For 8 crystals of three elements, the densities were calculated with PET-OMAD-S using UPET and are given below. Only the chemical formula is needed for the mean atomic mass, so it is not a result of the calculations.

```
crystal  structure  density (g/cm³)  mean atomic mass (u)
MgHgTe2     P6_3mc            5.870                120.02
TaCd2N3       C2/m           10.043                 74.63
HfZnN2        P3m1            9.534                 67.97
Hf3SnO8       Amm2            9.784                 65.18
HfSiC2        P3m1            7.365                 57.65
Ga5P4N        Imm2            4.481                 48.65
LiZn2O3       C2/c            5.642                 30.95
Li2CN2      I4/mmm            1.538                 10.78
```

Crystals with a higher density mostly have a higher mean atomic mass as well. Hf3SnO8 and MgHgTe2 run against this tendency. The density is 9.784 g/cm³ for Hf3SnO8 and 5.870 g/cm³ for MgHgTe2, but the mean atomic mass of Hf3SnO8, 65.18 u, is lower than that of MgHgTe2, 120.02 u. Because its volume per atom of 33.95 Å³ exceeds the 11.06 Å³ of Hf3SnO8, MgHgTe2 has the lower density, although its atoms are heavier on average.